Films that contain nitrogen: ionisation energy and electron affinity

The table below gives the calculated ionisation energy and electron affinity of 8 films that contain nitrogen, obtained with PBE in VASP.

| crystal | crystal structure | film | ionisation energy (eV) | electron affinity (eV) |
|---|---|---|---|---|
| Ge2SnN4(010) | P2_1/m | 6.4 Å | 6.00 | 5.4 |
| Y2ScInN4(010) | Cm | 6.8 Å | 3.78 | 3.0 |
| Si3N4(0001) | P6_3/m | 4.4 Å | 5.84 | 4.6 |
| Sc5PN4(001) | I4/m | 4.8 Å | 4.23 | 3.7 |
| Li2Zn3InN3(110) | – | 10 Å, In at the surface | 4.11 | 3.2 |
| Ba3SbN(11-20) | P6_3/mmc | 15.2 Å | 2.27 | 1.9 |
| ScTiCN(11-20) | R3m | 6.2 Å | 3.47 | 3.4 |
| GaInN2(010) | Cm | 8.5 Å | 5.45 | 4.8 |

Crystals with a larger electron affinity tend to have a higher ionisation energy as well. Not every pair fits. ScTiCN(11-20) has an electron affinity of 3.4 eV and Y2ScInN4(010) one of 3.0 eV, yet the ionisation energy of ScTiCN(11-20) (3.47 eV) is lower than that of Y2ScInN4(010) (3.78 eV). The highest ionisation energy belongs to Ge2SnN4(010) (6.00 eV), the lowest ionisation energy to Ba3SbN(11-20) (2.27 eV).